Values of change in volume per atom and density of states near the Fermi level across cobalt-doped crystals that contain rhodium

The table lists the change in volume per atom and density of states near the Fermi level of 8 cobalt-doped crystals that contain rhodium, calculated with r2SCAN in the unnamed code.

| crystal | crystal structure | defect | change in volume (%) | DOS within 0.4 eV of the Fermi level (states/eV per atom) |
|---|---|---|---|---|
| ThAlRh | P-62m | Co-doped, cell of 27 atoms | −0.8 | 0.61 |
| VRh | P4/mmm | Co-doped, cell of 32 atoms | −0.8 | 1.03 |
| TaAl5Rh4 | P4/mmm | Co-doped, cell of 40 atoms | −0.2 | 0.29 |
| Al4Ni3Rh | P4/mmm | Co-doped, cell of 32 atoms | −0.2 | 0.47 |
| MnAl2FeRh4 | P4/mmm | Co-doped, cell of 32 atoms | −0.6 | 0.23 |
| Rh | fcc | Co-doped, cell of 27 atoms | −0.5 | 1.34 |
| AlRh | CsCl type | Co-doped, cell of 32 atoms | −0.8 | 0.31 |
| Rh3Si2 | P-3m1 | Co-doped, cell of 30 atoms | −1.0 | 0.23 |

Knowing the change in volume per atom of a crystal in this table says little about its density of states near the Fermi level.